For 11 crystals of space group P-3m1 that contain niobium, the formation energy and density of states near the Fermi level were calculated with PBE. The calculations were done in GPAW 26.7.0. The table shows the results. Unlike the other values, the mean atomic mass is not a result of the calculations. It is taken from the formula.

| crystal | mean atomic mass (u) | formation energy (eV/atom) | DOS within 0.2 eV of the Fermi level (states/eV per atom) |
|---|---|---|---|
| Nb4BPO2 | 56 | -1.071 | 0.5 |
| TaNbN2 | 75 | -0.971 | 0.3 |
| TaNb2N3 | 68 | -0.950 | 0.5 |
| Nb4BPS2 | 60 | -0.848 | 0.5 |
| NbMnP2 | 52 | -0.746 | 0.6 |
| ScNbTe2 | 98 | -0.623 | 0.5 |
| TaNb2P3 | 77 | -0.585 | 0.7 |
| LuNbTe2 | 131 | -0.585 | 0.5 |
| Nb2Mn | 80 | 0.039 | 0.8 |
| Ti2Nb | 63 | 0.104 | 1.4 |
| NbV2 | 65 | 0.327 | 1.7 |

In most cases, a higher formation energy goes with a higher density of states near the Fermi level. The trend does not hold for LuNbTe2 and NbMnP2. LuNbTe2 has a formation energy of -0.585 eV/atom, while NbMnP2 has -0.746 eV/atom. However, LuNbTe2 has a density of states near the Fermi level of 0.5 states/eV per atom, which is lower than the 0.6 states/eV per atom of NbMnP2. Among these crystals, the density of states near the Fermi level is highest for NbV2, with 1.7 states/eV per atom. It is lowest for TaNbN2, with 0.3 states/eV per atom.